# Table of defect formation energy, outward shift of the neighbours and maximum shift of a host atom for silicon vacancies

The table holds defect formation energy, outward shift of the neighbours and maximum shift of a host atom for 12 silicon vacancies. The values come from PBEsol calculations run in GPAW 26.7.0.

| crystal | crystal structure | defect | defect formation energy (eV) | mean outward shift of neighbours (Å) | max. shift of a host atom (Å) |
|---|---|---|---|---|---|
| Si5GeN8 | R-3m | Si vacancy (4-fold site), cell of 27 atoms | 10.196 | 0.2 | 0.2 |
| SiC | Amm2 | Si vacancy (next to 3 C), +3% biaxial strain in the (001) plane, cell of 31 atoms | 4.507 | 0.3 | 0.4 |
| Si5Ge | Imm2 | Si vacancy (next to 4 Si), cell of 29 atoms | 3.497 | −0.3 | 0.5 |
| SiGe | I-4m2 | Si vacancy (next to 4 Si), −0.8% biaxial strain in the (001) plane, cell of 29 atoms | 3.250 | −0.5 | 0.5 |
| Si | diamond | Si vacancy, cell of 53 atoms | 3.042 | −0.2 | 0.2 |
| Si2Ge | P3m1 | Si vacancy (next to 1 Ge and 3 Si), cell of 23 atoms | 3.037 | −0.2 | 0.6 |
| Si3Ge | P2/m | Si vacancy (next to 4 Si), cell of 31 atoms | 2.665 | −0.6 | 2.1 |
| Si4GeC | P3m1 | Si vacancy (site 3 of 4), cell of 23 atoms | 2.543 | 0.2 | 0.4 |
| Si7Ge5 | P3m1 | Si vacancy (site 6 of 7), cell of 35 atoms | 2.113 | −0.6 | 2.1 |
| ScNbSi2Te8 | Cm | Si vacancy (next to 1 Nb and 3 Te), cell of 35 atoms | 1.524 | 0.0 | 0.2 |
| FeSiAs | half-Heusler | Si vacancy, cell of 23 atoms | 1.296 | 0.0 | 0.0 |
| Si3GeC2 | Pmm2 | Si vacancy (site 2 of 4), cell of 23 atoms | 0.679 | 0.3 | 0.4 |

In this table, defect formation energy and maximum shift of a host atom show no clear relation. The highest defect formation energy in the table belongs to the Si vacancy in Si5GeN8 (10.196 eV), the lowest to the Si vacancy in Si3GeC2 (0.679 eV).